Computed work function, surface energy and density of states near the Fermi level across films with (11-20) faces that contain aluminium

Calculated with PBEsol in VASP 6.6.1, the work function, surface energy and density of states near the Fermi level of 13 films with (11-20) faces that contain aluminium are collected in the table below.

| crystal | crystal structure | film | work function (eV) | surface energy (J/m²) | DOS within 0.2 eV of the Fermi level (states/eV per atom) |
|---|---|---|---|---|---|
| MgAl2Si2(11-20) | P-3m1 | 8.1 Å | 4.280 | 1.0 | 0.1 |
| AlGaBSb3(11-20) | P3m1 | 6.2 Å | 4.463 | 0.4 | 0.2 |
| Al2CS(11-20) | R3m | 8.5 Å | 4.024 | 1.2 | 0.3 |
| AlAg(11-20) | WC type | 10.2 Å | 4.097 | 1.1 | 0.3 |
| AlGaPN(11-20) | R3m | 5.1 Å | 4.560 | 0.8 | 0.3 |
| TiAl2Ni3(11-20) | P-3m1 | 8.2 Å | 4.567 | 1.9 | 0.6 |
| AlNi(11-20) | P3m1 | 6.8 Å | 4.403 | 1.6 | 0.7 |
| Al2NiAg(11-20) | R-3m | 4.2 Å | 4.458 | 1.5 | 0.7 |
| V2AlC(11-20) | P6_3/mmc | 7.2 Å | 3.851 | 3.2 | 0.7 |
| NbAlMo(11-20) | P3m1 | 11.3 Å | 4.495 | 2.3 | 0.8 |
| VAl(11-20) | WC type | 4.1 Å | 4.115 | 2.0 | 1.0 |
| Ti2Al3Co3(11-20) | R3m | 5.5 Å | 3.950 | 1.5 | 1.0 |
| Al2GaCo2(11-20) | P3m1 | 4.0 Å | 4.511 | 1.9 | 1.1 |

Across these crystals, surface energy shows no clear dependence on work function. Of all entries, TiAl2Ni3(11-20) has the largest work function at 4.567 eV, while V2AlC(11-20) has the smallest at 3.851 eV. Averaged over the 3 crystals that contain gallium, the work function is 4.511 eV, against 4.224 eV for the rest.